We report here the bulk modulus and elastic constant C33 of 11 crystals that contain barium, as calculated at the PBEsol level in VASP.

```json
[
  {"crystal": "Ba2Hg (I4/mmm)", "bulk modulus (GPa)": 17.84, "C33 (GPa)": 24},
  {"crystal": "BaPb2As2 (P-3m1)", "bulk modulus (GPa)": 36.85, "C33 (GPa)": 38},
  {"crystal": "BaSe3 (P-42_1m)", "bulk modulus (GPa)": 35.96, "C33 (GPa)": 54},
  {"crystal": "Ba2SrCl6 (P-62m)", "bulk modulus (GPa)": 40.40, "C33 (GPa)": 58},
  {"crystal": "Ba4As2O (I4/mmm)", "bulk modulus (GPa)": 43.04, "C33 (GPa)": 77},
  {"crystal": "BaAu2Se2 (I4/mmm)", "bulk modulus (GPa)": 67.61, "C33 (GPa)": 89},
  {"crystal": "BaPd2GeP (P4mm)", "bulk modulus (GPa)": 88.04, "C33 (GPa)": 128},
  {"crystal": "BaHgO2 (R-3m)", "bulk modulus (GPa)": 51.62, "C33 (GPa)": 140},
  {"crystal": "BaTi2SnO6 (P4/mmm)", "bulk modulus (GPa)": 184.73, "C33 (GPa)": 321},
  {"crystal": "Ba2HfTiO6 (P4/mmm)", "bulk modulus (GPa)": 175.27, "C33 (GPa)": 330},
  {"crystal": "Ba3ZrHf2O9 (P4/mmm)", "bulk modulus (GPa)": 170.58, "C33 (GPa)": 341}
]
```

Crystals with a higher elastic constant C33 generally have a higher bulk modulus as well. Ba3ZrHf2O9 and BaTi2SnO6 depart from this pattern: with 341 GPa against 321 GPa, Ba3ZrHf2O9 has the higher elastic constant C33, yet its bulk modulus of 170.58 GPa is lower than the 184.73 GPa found for BaTi2SnO6. Ba3ZrHf2O9 shows the highest elastic constant C33 (341 GPa) and Ba2Hg the lowest (24 GPa). These calculations cannot establish whether every crystal considered here can actually be synthesised. Some are known only as hypothetical structures.